Shear modulus, maximum zone-centre phonon frequency without LO shift, bulk modulus and band gap across crystals that contain aluminium

The shear modulus, maximum zone-centre phonon frequency without LO shift, bulk modulus and band gap in this table came from LDA calculations run in CP2K 2026.2, one for each of the 8 crystals that contain aluminium.

```json
[
  {"crystal": "Al2InSb3 (P3m1)", "shear modulus (GPa)": 29, "max. phonon at Γ, no LO shift (cm⁻¹)": 325, "bulk modulus (GPa)": 53, "band gap (eV)": 0.804},
  {"crystal": "AlGa2SbAs2 (Imm2)", "shear modulus (GPa)": 40, "max. phonon at Γ, no LO shift (cm⁻¹)": 363, "bulk modulus (GPa)": 67, "band gap (eV)": 0.483},
  {"crystal": "Al2SbAs (Pmn2_1)", "shear modulus (GPa)": 37, "max. phonon at Γ, no LO shift (cm⁻¹)": 369, "bulk modulus (GPa)": 64, "band gap (eV)": 0.871},
  {"crystal": "Al3SbAs2 (P3m1)", "shear modulus (GPa)": 38, "max. phonon at Γ, no LO shift (cm⁻¹)": 375, "bulk modulus (GPa)": 67, "band gap (eV)": 0.823},
  {"crystal": "Al3CoCu (P3m1)", "shear modulus (GPa)": 93, "max. phonon at Γ, no LO shift (cm⁻¹)": 388, "bulk modulus (GPa)": 140, "band gap (eV)": 0.000},
  {"crystal": "Al4P3N (P-43m)", "shear modulus (GPa)": 59, "max. phonon at Γ, no LO shift (cm⁻¹)": 526, "bulk modulus (GPa)": 106, "band gap (eV)": 0.488},
  {"crystal": "AlBSbAs (Pmm2)", "shear modulus (GPa)": 53, "max. phonon at Γ, no LO shift (cm⁻¹)": 568, "bulk modulus (GPa)": 84, "band gap (eV)": 0.000},
  {"crystal": "YAlO3 (Imma)", "shear modulus (GPa)": 111, "max. phonon at Γ, no LO shift (cm⁻¹)": 776, "bulk modulus (GPa)": 210, "band gap (eV)": 4.334}
]
```

Between band gap and shear modulus we found no clear relation in this table.